Calculated mean nearest-neighbour distance, density, density of states near the Fermi level and Fermi velocity of crystals that contain tungsten

The table lists the mean nearest-neighbour distance, density, density of states near the Fermi level and Fermi velocity of 7 crystals that contain tungsten. All values were calculated with PBE in CP2K 2026.2.

| crystal | mean nearest-neighbour distance (Å) | density (g/cm³) | DOS within 0.2 eV of the Fermi level (states/eV per atom) | mean Fermi velocity (×10⁵ m/s) |
|---|---|---|---|---|
| WP (zinc blende) | 2.3464 | 8.97 | 1.41 | 3.4 |
| ZrW (Cmmm) | 2.8905 | 12.26 | 1.23 | 5.1 |
| NiW (P4/mmm) | 2.6612 | 15.06 | 0.92 | 4.1 |
| Al2NiW (Heusler) | 2.6242 | 8.85 | 0.82 | 3.9 |
| NbW (CsCl type) | 2.8014 | 13.58 | 0.62 | 7.8 |
| WSi (Cmmm) | 2.5523 | 12.12 | 0.59 | 8.0 |
| AlWN2 (P-3m1) | 2.0672 | 10.64 | 0.24 | 7.2 |

The density of states near the Fermi level tends to be lower in crystals whose Fermi velocity is higher. ZrW and Al2NiW go against this tendency. The Fermi velocity of ZrW is higher (5.1 ×10⁵ m/s against 3.9 ×10⁵ m/s), yet its density of states near the Fermi level is higher (1.23 states/eV per atom against 0.82 states/eV per atom). The highest density of states near the Fermi level in the table is that of WP, 1.41 states/eV per atom. The lowest is that of AlWN2, 0.24 states/eV per atom. Compared with measurement, PBE usually gives slightly larger volumes. As a result, the densities come out slightly too low.